**Volume per atom and formation energy, computed for crystals of three elements**

Below you'll find the volume per atom and formation energy of 10 crystals of three elements. Everything was calculated in UPET 0.3.1 at the PET-OMat-S level. Just to be clear, the mean atomic mass comes from the formula, not from the calculations.

| crystal | structure | volume per atom (Å³) | formation energy (eV/atom) | mean atomic mass (u) |
|---|---|---|---|---|
| Mg3ZnTe4 | Pm-3m | 26.146 | -0.642 | 81.09 |
| ZrCoBi | half-Heusler | 20.143 | -0.417 | 119.71 |
| FeRuSb4 | P2_12_12 | 20.987 | -0.112 | 107.33 |
| Fe3PtB2 | Fmm2 | 10.038 | -0.178 | 64.04 |
| SrAgAs | P6_3/mmc | 25.567 | -0.786 | 90.14 |
| Pb4Se3S | P-6m2 | 35.906 | -0.486 | 137.22 |
| Si4PbC5 | I-4 | 11.755 | 0.133 | 37.96 |
| AlCoCu | I4mm | 11.942 | -0.209 | 49.82 |
| SiGe2Sn3 | Imm2 | 29.074 | 0.057 | 88.25 |
| NbMnB4 | Pmmm | 8.671 | -0.441 | 31.85 |

Of all the crystals listed, Pb4Se3S comes out with the largest volume per atom, 35.906 Å³, while NbMnB4 has the smallest, 8.671 Å³. There's a general trend here: the higher the mean atomic mass, the larger the volume per atom, more or less. It doesn't hold for ZrCoBi compared with Mg3ZnTe4. Its mean atomic mass is higher (119.71 u against 81.09 u), yet its volume per atom, at 20.143 Å³, is smaller than that of Mg3ZnTe4, at 26.146 Å³. Compare FeRuSb4 with SiGe2Sn3 as well: FeRuSb4 has a higher mean atomic mass, 107.33 u against 88.25 u, and still its volume per atom of 20.987 Å³ is smaller than the 29.074 Å³ we get for SiGe2Sn3.